This table lists the minimum direct gap, density and volume per atom of 10 crystals that contain aluminium. The values were calculated with SCAN in VASP. The mean atomic mass depends only on the chemical formula. It is therefore not a calculated property.

| crystal | minimum direct gap (eV) | mean atomic mass (u) | density (g/cm³) | volume per atom (Å³) |
|---|---|---|---|---|
| AlIn3N4 (P3m1) | 0.5 | 53 | 6.2 | 14.215 |
| InAlSb2 (P3m1) | 0.6 | 96 | 5.0 | 31.927 |
| Y2Sc5AlN8 (C222) | 0.6 | 34 | 4.7 | 11.927 |
| Al3B3SbP2N3 (P31m) | 0.9 | 28 | 3.8 | 12.274 |
| Y2AlInN4 (P-4m2) | 1.2 | 47 | 5.2 | 14.876 |
| NaAlTe2 (I4/mcm) | 1.8 | 76 | 4.4 | 29.033 |
| GaAlN2 (P4/mmm) | 2.8 | 31 | 5.9 | 8.814 |
| LuTa2AlO8 (P2) | 4.4 | 58 | 8.5 | 11.223 |
| Al3BN4 (Cm) | 4.5 | 18 | 3.3 | 9.244 |
| AlBN2 (P3m1) | 5.7 | 16 | 3.3 | 8.179 |

The columns for minimum direct gap and volume per atom show a trend. The volume per atom mostly decreases as the minimum direct gap increases. Comparing NaAlTe2 and Y2Sc5AlN8 shows an exception. The minimum direct gap is larger for NaAlTe2 (1.8 eV) than for Y2Sc5AlN8 (0.6 eV). The volume per atom, however, is larger for NaAlTe2 (29.033 Å³) than for Y2Sc5AlN8 (11.927 Å³). The 3 crystals that contain indium have a mean minimum direct gap of 0.8 eV. The other crystals have a mean minimum direct gap of 3.0 eV. Of all crystals in the table, AlBN2 has the largest minimum direct gap, at 5.7 eV. AlIn3N4 has the smallest minimum direct gap, at 0.5 eV.